## Density, volume per atom and formation energy of crystals of space group P-6m2

Below are the density, volume per atom and formation energy of 17 crystals of space group P-6m2. All values were calculated with PBEsol using Quantum ESPRESSO 7.5. These calculations don't settle whether each crystal can be made. A few of them exist only on paper so far.

| crystal | density (g/cm³) | volume per atom (Å³) | formation energy (eV/atom) |
|---|---|---|---|
| Y4P2S3 | 3.98 | 23.8 | -1.64 |
| HfNb2VN4 | 9.63 | 10.2 | -1.42 |
| Mg2MoN2F | 4.68 | 11.3 | -1.24 |
| Mg2MoP2F | 3.72 | 16.8 | -1.03 |
| Hf6AlSiC4 | 11.11 | 14.6 | -0.90 |
| Mg2MoAs2F | 4.71 | 18.4 | -0.88 |
| SrTaSe2 | 6.94 | 25.5 | -0.72 |
| Ta2CrCN2 | 12.58 | 10.0 | -0.70 |
| Ni7Si4 | 7.08 | 11.1 | -0.53 |
| Ti2SiSn | 5.88 | 17.1 | -0.41 |
| La2GaInNi8 | 8.56 | 15.1 | -0.31 |
| RbIn6Au4 | 10.28 | 22.9 | -0.27 |
| Cd2AsBr | 6.41 | 24.6 | -0.23 |
| In2Ni3Au | 10.25 | 16.3 | -0.12 |
| MgAl7 | 2.62 | 16.9 | 0.03 |
| Ru3Ge2 | 9.77 | 15.3 | 0.08 |
| Zr2TiNb3 | 7.51 | 18.8 | 0.19 |

Zr2TiNb3 comes out on top for formation energy with 0.19 eV/atom, while Y4P2S3 sits at the bottom with -1.64 eV/atom. Put side by side, the density and formation energy values show no clear pattern. The series Mg2MoN2F -1.24 eV/atom, Mg2MoP2F -1.03 eV/atom, Mg2MoAs2F -0.88 eV/atom changes one element down a group, and the formation energy goes up every time.